# Films that contain nitrogen, with calculated band gap and surface energy

This table lists the band gap and surface energy of 8 films that contain nitrogen. All values were calculated with PBE in GPAW.

```
crystal        crystal structure    film  band gap (eV)  surface energy (J/m²)
MgSiN2(11-20)                R3m   7.7 Å           1.54                  0.967
GaN(10-10)              wurtzite   5.6 Å           1.87                  1.772
TaWN2(11-20)               P-6m2   8.7 Å           0.00                  2.056
ZrN(110)               rock salt   9.8 Å           0.00                  2.526
TaNbN2(11-20)              P-6m2   5.9 Å           0.00                  2.920
CaCN2(11-20)                R-3m   5.6 Å           2.45                  0.660
SiGeN2O(100)                P2_1  14.5 Å           2.81                  1.577
HfN(10-10)             NiAs type   5.5 Å           0.00                  1.951
```

Across the table, a higher surface energy tends to go with a smaller band gap. Compare GaN(10-10) with MgSiN2(11-20). Although GaN(10-10) has the higher surface energy (1.772 J/m², against 0.967 J/m²), its band gap of 1.87 eV is larger than the 1.54 eV of MgSiN2(11-20).